Calculations with PBEsol in GPAW 26.7.0 with local orbitals gave the surface energy and maximum atomic spin moment of the 6 films with (100) faces listed here.

| crystal | crystal structure | film | surface energy (J/m²) | max. spin moment of an atom (μB) |
|---|---|---|---|---|
| CoCu(100) | P4/nmm | 7.1 Å | 2.84 | 1.74 |
| CaMnSn(100) | P4/nmm | 4.4 Å | 1.00 | 3.50 |
| InCo2Sb(100) | P2_1 | 4.9 Å | 1.06 | 1.25 |
| TiRuO4(100) | Cmmm | 9.7 Å | 1.26 | 1.32 |
| FeCo(100) | Cmmm | 6.9 Å | 3.60 | 2.84 |
| CoRuSi2(100) | P2_1 | 9.1 Å | 2.78 | 0.00 |

The maximum atomic spin moment showed no clear dependence on surface energy across the table.